# Densities of states near the Fermi level of crystals that contain sodium: calculated values

Listed below are 17 crystals that contain sodium together with their densities of states near the Fermi level. These quantities were computed with PBE, and the calculations were run in VASP 6.6.1. The calculations rest on crystal structures obtained beforehand by relaxation with PBEsol. The mean atomic mass follows from the formula of each compound and is included for reference, not as a calculated result.

| crystal | structure | DOS within 0.2 eV of the Fermi level (states/eV per atom) | mean atomic mass (u) |
|---|---|---|---|
| NaS | rock salt | 1.823 | 27.5 |
| NaS | CsCl type | 0.874 | 27.5 |
| KNaVF6 | F-43m | 0.821 | 25.2 |
| Na2CuO2 | I4/mmm | 0.499 | 28.3 |
| NaYBi6 | P4/mmm | 0.479 | 170.7 |
| NaPb | P4/mmm | 0.443 | 115.1 |
| Na2TaOsO6 | R-3 | 0.436 | 51.3 |
| Na2NbOsO6 | R-3 | 0.407 | 42.5 |
| NaTiIN | R3m | 0.392 | 52.9 |
| Na2VOsO6 | R-3 | 0.337 | 38.3 |
| Na2PbO2 | I4/mmm | 0.335 | 57.0 |
| Na6SiS | P-6m2 | 0.264 | 24.8 |
| NaInB2C2 | P-3m1 | 0.233 | 30.6 |
| Na6CS | P-6m2 | 0.226 | 22.8 |
| Na6SeC | P-6m2 | 0.219 | 28.6 |
| NaLiGe2 | Imm2 | 0.147 | 43.8 |
| NaAlGe | P4/nmm | 0.141 | 40.9 |

The highest density of states near the Fermi level in the table belongs to NaS (rock salt), with 1.823 states/eV per atom. The lowest density of states near the Fermi level is that of NaAlGe, with 0.141 states/eV per atom. Within this table, the mean atomic mass and the density of states near the Fermi level show no clear relation to each other. For the crystals Na2VOsO6 0.337 states/eV per atom, Na2NbOsO6 0.407 states/eV per atom, Na2TaOsO6 0.436 states/eV per atom, related by substitution of one element down a group of the periodic table, each step brings an increase in the density of states near the Fermi level.